The volume per atom and density given here for 14 crystals of two elements are results of revPBE calculations run in VASP. The mean atomic mass column is derived from the formula, not from the calculations.

```
crystal,structure,mean atomic mass (u),volume per atom (Å³),density (g/cm³)
BN,zinc blende,12,6.02,3.42
MgO2,Pa-3,19,9.99,3.12
SnO2,rutile,50,12.83,6.50
SiO2,P6_422,20,14.18,2.35
TiPd,P4/mmm,77,15.88,8.07
NbAs,I4_1md,84,17.92,7.78
AlAs,zinc blende,51,23.92,3.54
GaAs,wurtzite,72,24.28,4.95
PbS,WC type,120,28.21,7.04
CuI,zinc blende,95,29.27,5.40
InAs,wurtzite,95,30.35,5.19
PbSe,rock salt,143,30.86,7.70
NaCl,wurtzite,29,32.34,1.50
LaTe,rock salt,133,34.75,6.37
```

The largest volume per atom in the table belongs to LaTe, at 34.75 Å³, and the smallest to BN, at 6.02 Å³. A higher mean atomic mass mostly goes with a larger volume per atom in this table. The tendency does not hold for NbAs and NaCl. Although NbAs has a higher mean atomic mass, 84 u against 29 u, its volume per atom of 17.92 Å³ is smaller than the 32.34 Å³ of NaCl. For the 3 crystals that contain oxygen, the mean volume per atom is 12.33 Å³, against 24.89 Å³ for the rest.